For 10 crystals that contain cobalt, the formation energy, mean nearest-neighbour distance and density were calculated with vdW-DF-cx. The calculations were done in SIESTA 5.4.2. The table shows the results. The mean atomic mass follows from the formula alone. No calculation was needed for it.

```
crystal,formation energy (eV/atom),mean nearest-neighbour distance (Å),density (g/cm³),mean atomic mass (u)
HfCo6Si2Ge4 (P-6m2),-0.432,2.4101,8.9,67.6
In2Co3 (P-3m1),0.248,2.4886,8.7,81.3
Co2NiSn6 (P-3m1),-0.066,2.6608,8.2,98.8
ZrCo6Si2Ge4 (P-6m2),-0.455,2.4133,8.0,60.9
CoAgSb4 (P2_1/c),0.045,2.5566,7.9,109.0
Co2SiGe (P2_1),-0.419,2.3347,7.9,54.6
TiCo6Si2Ge4 (P-6m2),-0.416,2.4009,7.7,57.6
Nb2CoNiSi2 (R-3m),-0.149,2.3964,6.5,59.9
CoSiGe (half-Heusler),-0.254,2.3858,6.3,53.2
MgCoO2 (P3m1),-1.702,1.9663,4.1,28.8
```

The mean nearest-neighbour distance ranges from 1.9663 Å for MgCoO2 to 2.6608 Å for Co2NiSn6. The mean atomic mass and the mean nearest-neighbour distance seem to rise together. There may be exceptions to this. Comparing HfCo6Si2Ge4 and ZrCo6Si2Ge4 shows an exception. The mean atomic mass is higher for HfCo6Si2Ge4 (67.6 u) than for ZrCo6Si2Ge4 (60.9 u). The mean nearest-neighbour distance, however, is smaller for HfCo6Si2Ge4 (2.4101 Å) than for ZrCo6Si2Ge4 (2.4133 Å). The series TiCo6Si2Ge4 2.4009 Å, ZrCo6Si2Ge4 2.4133 Å, HfCo6Si2Ge4 2.4101 Å follows one group of the periodic table downward. The mean nearest-neighbour distance goes up and down along this series.

Some of these crystals exist only on paper. Calculations like ours cannot show whether all of them can be made.